The table below lists the maximum atomic spin moment, substitution energy, change in volume per atom and distance to the site's neighbours of 6 point defects in crystals that contain tin, calculated with PBEsol in VASP 6.6.1.

| crystal | crystal structure | defect | max. spin moment of an atom (μB) | substitution energy (eV) | change in volume (%) | mean distance to neighbours (Å) |
|---|---|---|---|---|---|---|
| WSnO4 | P2_13 | Ga-doped, cell of 24 atoms | 0.43 | 1.15 | −1.43 | 1.94 |
| Mg2SiSnN4 | I-4 | Ga-doped, +3% biaxial strain in the (001) plane, cell of 32 atoms | 0.07 | 4.06 | 1.49 | 1.94 |
| SnO2 | Pa-3 | Cr-doped, cell of 24 atoms | 2.03 | 0.46 | −2.82 | 1.96 |
| Si3Sn3N8 | C2 | Ga-doped, cell of 28 atoms | 0.12 | 2.22 | 1.32 | 1.98 |
| Sn3N4 | P6_3/m | C-doped, cell of 28 atoms | 0.37 | 2.86 | 1.30 | 2.10 |
| NbCoSn | I-4m2 | Fe-doped, −1.5% biaxial strain in the (001) plane, cell of 24 atoms | 0.60 | 0.91 | 0.24 | 2.53 |

The change in volume per atom ranges from −2.82 % for Cr-doped SnO2 to 1.49 % for Ga-doped Mg2SiSnN4. Crystals with a larger change in volume per atom tend to have a smaller maximum atomic spin moment, although the trend is not strict. An exception is Fe-doped NbCoSn: its change in volume per atom (0.24 %) is larger than that of Ga-doped WSnO4 (−1.43 %), yet its maximum atomic spin moment (0.60 μB) is larger than that of Ga-doped WSnO4 (0.43 μB). The defect energies are for neutral defects, with atoms exchanged against the pure elements.